This table gathers calculated transverse speed of sound and volume per atom for 7 crystals that contain aluminium. The calculations were done in MACE 0.3.16 with MACE-MPA-0.

\begin{tabular}{lrrr}
\hline
crystal & structure & transverse speed of sound (km/s) & volume per atom (Å³) \\
\hline
AlP & zinc blende & 4.367 & 20.7 \\
Sc2AlGaO6 & P-6m2 & 4.564 & 11.0 \\
Al3In2Sb2As3 & R3m & 2.208 & 28.0 \\
Al5Co2PtRu2 & P4mm & 3.467 & 13.0 \\
BaAl2 & cubic Laves & 2.728 & 25.9 \\
AlFeNiRu & F-43m & 3.023 & 12.8 \\
AlGa2SbN2 & P3m1 & 2.339 & 16.6 \\
\hline
\end{tabular}

Crystals with a higher transverse speed of sound mostly have a smaller volume per atom. Not every pair fits. AlP has a transverse speed of sound of 4.367 km/s and AlFeNiRu one of 3.023 km/s, so the transverse speed of sound of AlP is higher, but the volume per atom of AlP is larger: 20.7 Å³, compared with 12.8 Å³ for AlFeNiRu. The volume per atom spans from 11.0 Å³ for Sc2AlGaO6 to 28.0 Å³ for Al3In2Sb2As3.